A computational survey of densities of states near the Fermi level in crystals that contain calcium

I calculated the densities of states near the Fermi level of 14 crystals that contain calcium with LDA in CP2K and list the results in the table below. All structures were relaxed with PBEsol prior to the calculations reported here. Note on the mass column: these values follow from the formulas and were not computed.

```
crystal,DOS within 0.2 eV of the Fermi level (states/eV per atom),mean atomic mass (u)
CaZrTi2O6 (Fm-3m),0.52,32.30
CaSi (Cmcm),0.47,34.08
CaNiGeH (P4/nmm),0.36,43.10
CaNi2P2 (I4/mmm),0.42,43.88
CaCo2P2 (I4/mmm),0.57,43.98
Ca2Al3As3 (P4mm),0.24,48.23
CaMn2Ge2 (I4/mmm),0.55,59.04
CaCoNiGe2 (I-4m2),0.64,60.59
CaCo2As2 (I4/mmm),0.56,61.56
CaMnAsBr (Pmm2),0.20,62.46
CaMn2Sb2 (P-3m1),1.26,78.69
CaCoNiSn2 (I-4m2),0.68,79.02
Ca2In3As3 (P4mm),0.28,81.17
CaMnBi2 (P4/nmm),0.30,128.24
```

Sorting the crystals by density of states near the Fermi level reveals no clear pattern in the mean atomic mass.